## Results for films with (111) faces: mean nearest-neighbour distance and net spin moment per atom

We calculate the mean nearest-neighbour distance and net spin moment per atom of 14 films with (111) faces with PBEsol, using VASP, and collect the results in the table below.

<table>
<tr><th>crystal</th><th>crystal structure</th><th>film</th><th>mean nearest-neighbour distance (Å)</th><th>net moment per atom (μB)</th></tr>
<tr><td>Co(111)</td><td>–</td><td>10 Å, Co at the surface</td><td>2.413</td><td>1.7</td></tr>
<tr><td>Fe3W(111)</td><td>Cu3Au type</td><td>6.2 Å</td><td>2.488</td><td>0.8</td></tr>
<tr><td>Fe3Pd(111)</td><td>Cu3Au type</td><td>8.5 Å</td><td>2.540</td><td>2.1</td></tr>
<tr><td>Co3Au(111)</td><td>Cu3Au type</td><td>6.3 Å</td><td>2.443</td><td>1.3</td></tr>
<tr><td>GdPd3(111)</td><td>Cu3Au type</td><td>7.1 Å</td><td>2.828</td><td>1.8</td></tr>
<tr><td>VCo2Si3(111)</td><td>–</td><td>12 Å, V at the surface</td><td>2.294</td><td>0.0</td></tr>
<tr><td>NdPt3(111)</td><td>Cu3Au type</td><td>4.7 Å</td><td>2.774</td><td>0.7</td></tr>
<tr><td>La2MnGa3Cd3(111)</td><td>–</td><td>10 Å, Cd at the surface</td><td>2.704</td><td>0.3</td></tr>
<tr><td>Co2Pd3(111)</td><td>–</td><td>11 Å, Co at the surface</td><td>2.567</td><td>1.0</td></tr>
<tr><td>Co3Pt2(111)</td><td>–</td><td>10 Å, Pt at the surface</td><td>2.435</td><td>1.1</td></tr>
<tr><td>TiNi2Si3(111)</td><td>–</td><td>12 Å, Ti at the surface</td><td>2.319</td><td>0.0</td></tr>
<tr><td>Ni2Au(111)</td><td>–</td><td>7 Å, Ni at the surface</td><td>2.592</td><td>0.4</td></tr>
<tr><td>Fe(111)</td><td>–</td><td>12 Å, Fe at the surface</td><td>2.362</td><td>2.3</td></tr>
<tr><td>CoAg(111)</td><td>–</td><td>8 Å, Ag at the surface</td><td>2.408</td><td>0.8</td></tr>
</table>

Averaging over the 3 crystals that contain iron, we obtain a net spin moment per atom of 1.7 μB. The remaining crystals average 0.8 μB. Comparing the mean nearest-neighbour distance with the net spin moment per atom, we see no consistent pattern.